We calculated the band gaps of 10 crystals of two elements with PBEsol+D3, using GPAW, and collect the results here. We took the structures as relaxed with PBEsol and did not relax them again. Only the mean atomic mass is not a calculated result. It is obtained from the chemical formula.

| crystal | structure | mean atomic mass (u) | band gap (eV) |
|---|---|---|---|
| GeC | wurtzite | 42.32 | 2.338 |
| CdP2 | P4_32_12 | 58.12 | 1.390 |
| HgP2 | P4_32_12 | 87.51 | 1.167 |
| Se2C | Ima2 | 56.65 | 1.156 |
| SnO2 | P4_2/mnm | 50.24 | 0.658 |
| SiC | NiAs type | 20.05 | 0.000 |
| InN | rock salt | 64.41 | 0.000 |
| AlIn | R-3m | 70.90 | 0.000 |
| MgAg | CsCl type | 66.09 | 0.000 |
| Cu3Si | P-6m2 | 54.68 | 0.000 |

Sorting the crystals by mean atomic mass does not put them in any recognizable order of band gap. The 3 crystals that contain carbon have a mean band gap of 1.165 eV, and the others one of 0.459 eV.